**Results for crystals of space group Cc: effective electron mass, volume per atom and density**

For 12 crystals of space group Cc, the effective electron mass, volume per atom and density come from calculations with PBEsol in GPAW 26.7.0. The table collects them. The calculations do not give the mean atomic mass. It is derived from the formula of each crystal.

\begin{tabular}{lrrrr}
\hline
crystal & electron mass (mₑ) & volume per atom (Å³) & mean atomic mass (u) & density (g/cm³) \\
\hline
GeCO4 & 0.66 & 11.1 & 24.8 & 3.72 \\
SiCO4 & 0.57 & 10.4 & 17.3 & 2.76 \\
SnCO4 & 0.55 & 11.9 & 32.5 & 4.52 \\
Cs4SnTeS3 & 0.52 & 39.8 & 97.1 & 4.06 \\
Si2GeN4 & 0.49 & 10.3 & 26.4 & 4.28 \\
HfSiGeN4 & 0.35 & 11.5 & 47.9 & 6.92 \\
Ge2SiN4 & 0.29 & 10.8 & 32.8 & 5.02 \\
Ga2Te2Se & 0.22 & 28.9 & 94.7 & 5.43 \\
SiGeSnN4 & 0.22 & 11.9 & 39.4 & 5.47 \\
GaCuSeS & 0.07 & 20.1 & 61.1 & 5.05 \\
Zn3CdHgTe5 & 0.05 & 30.2 & 114.7 & 6.32 \\
ZnSnAsP & 0.03 & 23.6 & 72.5 & 5.11 \\
\hline
\end{tabular}

At the top of the range in density is HfSiGeN4, with 6.92 g/cm³. At the bottom is SiCO4, with 2.76 g/cm³. The effective electron mass and the density tend to move in opposite directions. A larger effective electron mass usually comes with a lower density. An exception to the trend: HfSiGeN4 has a larger effective electron mass than GaCuSeS (0.35 mₑ against 0.07 mₑ), but a higher density (6.92 g/cm³ against 5.05 g/cm³). The mean density is 3.67 g/cm³ for the 3 crystals that contain oxygen, and 5.30 g/cm³ for the others. Consider the series SiCO4 2.76 g/cm³, GeCO4 3.72 g/cm³, SnCO4 4.52 g/cm³. One element moves down its group, and the density goes up each time.